Table of lattice parameter a and maximum zone-centre phonon frequency without LO shift for a set of crystals of space group Pm-3m

Using SIESTA 5.4.2 with PBEsol, we computed the lattice parameter a and maximum zone-centre phonon frequency without LO shift for a set of 9 crystals of space group Pm-3m, listed in the table that follows.

```
crystal	a (Å)	max. phonon at Γ, no LO shift (cm⁻¹)
Lu3AlC	4.685	384.88
Sc3InO	4.408	464.62
Mg3ZnSe4	5.443	251.11
Ta3VC4	4.383	671.45
ScZn3B	4.130	577.15
Ca3SnO	4.780	301.48
Nb3MoN4	4.376	491.85
Ba3AsN	5.353	127.31
TiNb3N4	4.358	507.76
```

The highest maximum zone-centre phonon frequency without LO shift belongs to Ta3VC4 and the lowest maximum zone-centre phonon frequency without LO shift to Ba3AsN, with 671.45 cm⁻¹ and 127.31 cm⁻¹ respectively. As a rule, though not without exceptions, a crystal with a higher maximum zone-centre phonon frequency without LO shift in this table has a smaller lattice parameter a. Not every crystal fits, though. Ta3VC4 has a maximum zone-centre phonon frequency without LO shift of 671.45 cm⁻¹ against 507.76 cm⁻¹ for TiNb3N4, but its lattice parameter a, at 4.383 Å, is larger than the 4.358 Å of TiNb3N4.